Table of Fermi velocity, lattice parameter c and mean nearest-neighbour distance: crystals of the WC type

We ran SCAN calculations in GPAW for 9 crystals of the WC type, and the table shows the resulting Fermi velocity, lattice parameter c and mean nearest-neighbour distance. Unlike the other columns, the mean atomic mass is worked out from the formula alone.

| crystal | mean Fermi velocity (×10⁵ m/s) | c (Å) | mean nearest-neighbour distance (Å) | mean atomic mass (u) |
|---|---|---|---|---|
| SiC | 11.5 | 2.56 | 2.082 | 20 |
| WP | 7.3 | 3.19 | 2.447 | 107 |
| MoP | 6.6 | 3.18 | 2.449 | 63 |
| MoC | 5.8 | 2.81 | 2.188 | 54 |
| IrRu | 5.7 | 4.30 | 2.655 | 147 |
| RhRu | 4.9 | 4.29 | 2.653 | 102 |
| LiIr | 4.5 | 4.36 | 2.614 | 100 |
| MnFe | 3.6 | 3.90 | 2.406 | 55 |
| CuIr | 3.2 | 4.28 | 2.627 | 128 |

There is a general trend in the table for the mean atomic mass to be higher where the mean nearest-neighbour distance is larger. An example that goes the other way: the mean nearest-neighbour distance of LiIr (2.614 Å) is larger than that of WP (2.447 Å), and still LiIr has a lower mean atomic mass, 100 u compared with 107 u. The largest mean nearest-neighbour distance in this set belongs to IrRu (2.655 Å). The smallest belongs to SiC (2.082 Å).